# Table of formation energy, Fermi velocity and lattice parameter a for crystals of space group P4/mmm that contain palladium

The table below lists 6 crystals of space group P4/mmm that contain palladium with their formation energy, Fermi velocity and lattice parameter a, all calculated with PBEsol in SIESTA 5.4.2.

| crystal | formation energy (eV/atom) | mean Fermi velocity (×10⁵ m/s) | a (Å) |
|---|---|---|---|
| ZnPd | -0.67 | 11.4 | 2.834 |
| InCuPd2 | -0.38 | 6.4 | 4.024 |
| NiPd | 0.05 | 2.7 | 2.660 |
| Ti2ZnPd | -0.36 | 2.6 | 3.180 |
| FePd | -0.05 | 4.7 | 2.670 |
| CdPd | -0.42 | 10.5 | 3.003 |

The formation energy and the Fermi velocity mostly move in opposite directions here. A crystal with a higher formation energy usually has a lower Fermi velocity. For NiPd against Ti2ZnPd it works the other way: the higher formation energy belongs to NiPd (0.05 eV/atom against -0.36 eV/atom), but the Fermi velocity of NiPd is higher (2.7 ×10⁵ m/s against 2.6 ×10⁵ m/s). The highest Fermi velocity in the table belongs to ZnPd (11.4 ×10⁵ m/s), and the lowest to Ti2ZnPd (2.6 ×10⁵ m/s).